For 8 crystals that contain phosphorus, the following table gives the volume per atom and density. These values come from calculations with PBE, carried out in VASP.

```
crystal	volume per atom (Å³)	density (g/cm³)
DyGe3P (P4mm)	21.29	6.417
P2Te (antifluorite)	23.32	4.499
Ga4AsP3 (P1)	21.57	4.299
GaP (Cm)	20.86	4.009
ScAl2P3 (P-4m2)	16.73	3.174
SiP7 (P-3m1)	16.52	3.077
LiPS3 (R-3c)	16.71	2.665
LiPS3 (P-6c2)	17.96	2.480
```

P2Te stands out with a volume per atom of 23.32 Å³, the largest in the table, while the volume per atom of SiP7, at 16.52 Å³, is the smallest. A general trend links the two properties, in that a higher density usually comes with a larger volume per atom.

A counterexample is provided by SiP7, whose density of 3.077 g/cm³ is higher than the 2.480 g/cm³ of LiPS3 (P-6c2), while its volume per atom (16.52 Å³) is nevertheless smaller than the 17.96 Å³ of LiPS3 (P-6c2). To obtain the density, one divides the mean atomic mass by the volume per atom. If the mass is given in u and the volume in Å³, the result is converted to g/cm³ by multiplying by 1.6605.